### Calculated change in volume per atom and distance to the site's neighbours of point defects in crystals that contain zirconium

This memo collects calculated change in volume per atom and distance to the site's neighbours for 12 point defects in crystals that contain zirconium. The calculations were run with PBE in VASP 6.6.1.

```
crystal       crystal structure                      defect  change in volume (%)  mean distance to neighbours (Å)
ZrV2                cubic Laves                      25% Ti                -2.169                            3.020
SrZrO3                     Pnma                    12.5% Na                -0.155                            2.836
Zr2Fe2AsI                   R3m  Ge-doped, cell of 24 atoms                 0.364                            2.780
ZrTiSi2                  P2_1/m                      25% Al                 3.298                            2.714
Zr3N2                      R-3c                    8.33% Sn                 1.953                            2.631
Zr3Co2Ni2Si5               Pmm2  Ru-doped, cell of 24 atoms                 1.562                            2.591
ZrTiC2                     R-3m                     12.5% P                 5.606                            2.410
ZrSiC2                   P6_3mc  La-doped, cell of 32 atoms                 2.097                            2.362
Zr4CN3                     R-3m                      25% Hf                -0.915                            2.263
ZrHfN2                     P3m1                      25% Ta                -1.642                            2.239
Ba2ZrSnO6                P4/mmm  Bi-doped, cell of 40 atoms                 2.302                            2.208
ZrSi5C6                      R3                     16.7% N                -0.340                            2.041
```

The distance to the site's neighbours ranges from 2.041 Å for ZrSi5C6 with 16.7% N to 3.020 Å for ZrV2 with 25% Ti. In this table, the change in volume per atom and the distance to the site's neighbours show no clear relation to each other.